Point defects in crystals that contain zirconium: distance to the site's neighbours, substitution energy and change in volume per atom

The table lists the distance to the site's neighbours, substitution energy and change in volume per atom of 15 point defects in crystals that contain zirconium. We calculate all values with MACE-MPA-0 in MACE 0.3.16.

| crystal | crystal structure | defect | mean distance to neighbours (Å) | substitution energy (eV) | change in volume (%) |
|---|---|---|---|---|---|
| ZrO2 | P4_2/nmc | Re-doped, cell of 48 atoms | 1.93 | 7.45 | -1.27 |
| Mg2Zr3O8 | P6_3mc | Bi-doped, cell of 26 atoms | 2.29 | 7.12 | 2.45 |
| ZrHf3O8 | P1 | N-doped, cell of 24 atoms | 2.10 | 5.06 | 0.61 |
| Zr3TiN4 | Pm-3m | W-doped, cell of 32 atoms | 2.30 | 2.94 | 0.03 |
| ZrHfO4 | Pc | La-doped, cell of 24 atoms | 2.41 | 2.07 | 5.18 |
| Zr2HfNbN4 | P-6m2 | B-doped, cell of 32 atoms | 2.29 | 1.95 | 1.07 |
| Zr3HfO8 | Amm2 | Sc-doped, cell of 24 atoms | 2.12 | 1.63 | 2.71 |
| ZrHfTiN3 | P3m1 | V-doped, cell of 24 atoms | 2.18 | 1.49 | -0.59 |
| ZrN | rock salt | Nb-doped, cell of 32 atoms | 2.32 | 1.48 | -0.57 |
| ZrRu | CsCl type | Mn-doped, cell of 32 atoms | 2.83 | 1.47 | -1.45 |
| ZrSeS | Imma | Te-doped, cell of 24 atoms | 2.95 | 0.72 | 1.23 |
| ZrSiS | P4/nmm | Se-doped, cell of 24 atoms | 2.73 | 0.50 | 1.21 |
| ZrHfTi2Si8 | Cm | Nb-doped, cell of 24 atoms | 2.72 | 0.41 | 0.65 |
| ZrSn3S8 | R-3m | Se-doped, cell of 24 atoms | 2.70 | 0.09 | 1.12 |
| Zr2Ag | I4/mmm | Au-doped, cell of 27 atoms | 3.11 | -0.95 | -0.17 |

The distance to the site's neighbours ranges from 1.93 Å for Re-doped ZrO2 up to 3.11 Å for Au-doped Zr2Ag. Most crystals follow one pattern here: the higher the substitution energy, the smaller the distance to the site's neighbours. Compared with Sc-doped Zr3HfO8, W-doped Zr3TiN4 goes against the trend. It has a higher substitution energy, 2.94 eV instead of 1.63 eV, and still its distance to the site's neighbours of 2.30 Å is larger than the 2.12 Å of Sc-doped Zr3HfO8. Likewise, La-doped ZrHfO4 does not follow the tendency when we compare it with V-doped ZrHfTiN3. Its substitution energy is higher, 2.07 eV against 1.49 eV, but its distance to the site's neighbours is larger, 2.41 Å against 2.18 Å. V-doped ZrHfTiN3 and Mn-doped ZrRu have nearly the same substitution energy (1.49 eV and 1.47 eV), but their distances to the site's neighbours differ clearly (2.18 Å and 2.83 Å). The 5 crystals that contain oxygen have a mean distance to the site's neighbours of 2.17 Å, while the others average 2.61 Å.

The defect energies assume neutral defects and atoms exchanged with the pure elements.